**Band gaps of crystals that contain gallium**

Using PBE in CP2K 2026.2, we calculated the band gaps of 13 crystals that contain gallium, and the results are listed below. Structure relaxation was done separately, with PBEsol, ahead of the calculations reported here. The column for mean atomic mass is taken from the formula of each crystal, not from the calculations.

```
crystal            band gap (eV)  mean atomic mass (u)
GaHg2 (P-62m)              0.000                 157.0
YAl2Ga2N5 (R3m)            0.719                  35.2
TiGaNiRu (P4mm)            0.000                  69.3
Sc2AlGaN4 (Imm2)           0.770                  30.3
AlGaW6 (Pm-3)              0.000                 150.0
ScAlGaN3 (I4mm)            0.807                  30.6
Ga2SbAs (R3m)              0.000                  84.0
Al3Ga2Sb5 (C2)             0.905                  82.9
Ga5As3P2 (R3m)             0.852                  63.5
TaGaO4 (I-4m2)             2.533                  52.4
GaTlAsP (P3m1)             0.000                  95.0
HfGa2Co2 (I4/mmm)          0.000                  87.2
Al2Ga3Sb5 (R3m)            0.327                  87.2
```

A larger band gap mostly comes with a lower mean atomic mass in this table, though not in every case. Counterexample: Al3Ga2Sb5, band gap 0.905 eV, mean atomic mass 82.9 u, against YAl2Ga2N5, band gap 0.719 eV, mean atomic mass 35.2 u. The band gap is larger for Al3Ga2Sb5, the mean atomic mass higher. Likewise, the band gap of Al2Ga3Sb5 (0.327 eV) is larger than that of TiGaNiRu (0.000 eV), yet the mean atomic mass of Al2Ga3Sb5 is higher, at 87.2 u against 69.3 u.